## Minimum direct gap, ionisation energy and electron affinity for a set of films with (100) faces

The following 10 films with (100) faces are listed with their minimum direct gap, ionisation energy and electron affinity, as calculated with PBE in the program SIESTA. The calculations start from structures that had already been relaxed with PBEsol.

```
crystal        crystal structure              film  minimum direct gap (eV)  ionisation energy (eV)  electron affinity (eV)
Sc2O3(100)                  C2/m            16.9 Å                     3.78                   6.343                    2.56
LiGaSeS(100)              Pmn2_1             7.8 Å                     2.43                   5.757                    3.49
ZnSiN2(100)               Pna2_1            13.1 Å                     2.20                   5.458                    3.27
Al3In2P5(100)               Imm2             6.0 Å                     0.75                   5.364                    4.77
NbBiTe4(100)              Pmn2_1             3.8 Å                     1.55                   5.274                    3.83
GaIn4P5(100)                Imm2             6.1 Å                     0.79                   5.098                    4.50
SiGeSn(100)                 C2/m  12.4 Å, H-capped                     0.46                   4.239                    3.85
LiBeAs(100)               P4/nmm            11.2 Å                     1.79                   4.096                    2.87
RbLiS(100)                P4/nmm            10.9 Å                     2.53                   3.623                    1.15
La4H3N3(100)                P2/m            18.0 Å                     1.52                   3.474                    2.14
```

Of the crystals in the table, Sc2O3(100) has the largest minimum direct gap at 3.78 eV, and SiGeSn(100) has the smallest, at 0.46 eV. As a rule, a larger minimum direct gap goes with a smaller electron affinity, though the pattern is not strict.

LiGaSeS(100) and La4H3N3(100) go against this tendency. The minimum direct gap of LiGaSeS(100) is larger (2.43 eV against 1.52 eV), while its electron affinity is larger: 3.49 eV against 2.14 eV. For NbBiTe4(100) the minimum direct gap is 1.55 eV and for La4H3N3(100) it is 1.52 eV, almost the same. Their electron affinity, at 3.83 eV and 2.14 eV, is clearly different.